Work function and density of states near the Fermi level of films with (010) faces

Below are work function and density of states near the Fermi level of 18 films with (010) faces. All values were calculated in GPAW with PBE.

```
crystal,crystal structure,film,work function (eV),DOS within 0.2 eV of the Fermi level (states/eV per atom)
Ba4Al2SbP(010),–,"10 Å, P at the surface",2.67,0.866
Nb3CN2(010),Immm,8.8 Å,3.29,0.467
Hf5NbC6(010),C2/m,4.9 Å,3.50,0.484
Y2GaSn2As(010),Amm2,6.6 Å,3.78,0.712
Li3Si2B3C13(010),–,"12 Å, Si at the surface",3.83,0.045
TiAlAs(010),Fdd2,6.7 Å,3.93,0.905
HfTiSi2(010),Pmc2_1,10.3 Å,3.94,0.707
TiSiGe(010),Imm2,7.0 Å,4.27,0.586
Nb2CoW2Mo(010),–,"9 Å, Co at the surface",4.27,1.033
ZnAuGe2(010),Pmn2_1,13.0 Å,4.27,0.332
TaAlW2(010),–,"9 Å, Al at the surface",4.45,0.814
ZrTiSi4(010),Amm2,3.6 Å,4.51,0.991
TiNbGe4(010),Amm2,3.7 Å,4.51,0.736
PdWSi(010),Pnma,7.3 Å,4.61,0.487
Co2Rh(010),Immm,9.0 Å,4.66,1.388
TaNbAsP(010),Imm2,6.9 Å,4.71,0.528
PdPtSi2(010),–,"7 Å, Pd at the surface",4.73,0.393
FeCo2Pt3(010),C2/m,5.7 Å,5.03,1.193
```

Across the table, work function and density of states near the Fermi level vary without a clear relation. Averaged over the 3 crystals that contain carbon, the work function is 3.54 eV. Over the others it is 4.29 eV. The work function ranges from 2.67 eV for Ba4Al2SbP(010) to 5.03 eV for FeCo2Pt3(010).